The table below holds calculated values of maximum shift of a host atom and outward shift of the neighbours for 12 point defects in crystals that contain tin. All of them come from PBEsol runs in GPAW.

| crystal | crystal structure | defect | max. shift of a host atom (Å) | mean outward shift of neighbours (Å) |
|---|---|---|---|---|
| Nb6InSn | Pm-3 | Sn-on-In antisite, cell of 32 atoms | 0.01 | -0.01 |
| MnAuSn | half-Heusler | Sn vacancy, cell of 23 atoms | 0.03 | -0.03 |
| GeSn2Se4S2 | – | Ge-on-Sn antisite (next to 3 S and 3 Se), sheet, cell of 27 atoms | 0.14 | -0.12 |
| Ba2ZrSnO6 | Fm-3m | Zr vacancy, cell of 39 atoms | 0.15 | 0.08 |
| Si2GeSnC2 | P3m1 | C-on-Ge antisite, cell of 24 atoms | 0.28 | -0.26 |
| CdSnAs2 | I-42d | Cd-on-As antisite, cell of 32 atoms | 0.35 | 0.17 |
| GeSnTeS | R3m | Te vacancy, cell of 27 atoms | 0.58 | -0.06 |
| Ge5Sn | Cm | Sn vacancy (site 1 of 2), cell of 35 atoms | 0.65 | -0.51 |
| SiGe6Sn | P3m1 | Sn vacancy, cell of 31 atoms | 0.65 | -0.54 |
| Si7GeSn4 | Pm | Sn vacancy (site 3 of 4), cell of 23 atoms | 0.82 | -0.25 |
| Si7Ge7Sn2 | C2 | Ge vacancy (site 4 of 4), cell of 31 atoms | 1.15 | -0.43 |
| Si4Sn | Cm | Si vacancy (site 7 of 8), cell of 29 atoms | 2.03 | -0.47 |

A larger outward shift of the neighbours tends to go with a smaller maximum shift of a host atom. Compare the Cd-on-As antisite in CdSnAs2 with the Sn vacancy in MnAuSn: the Cd-on-As antisite in CdSnAs2 has the larger outward shift of the neighbours (0.17 Å versus -0.03 Å) but the larger maximum shift of a host atom (0.35 Å versus 0.03 Å). The Cd-on-As antisite in CdSnAs2 has the largest outward shift of the neighbours in the table, 0.17 Å, and the Sn vacancy in SiGe6Sn the smallest, -0.54 Å. Averaged over the 5 crystals that contain silicon, the outward shift of the neighbours is -0.39 Å. The remaining crystals average -0.07 Å.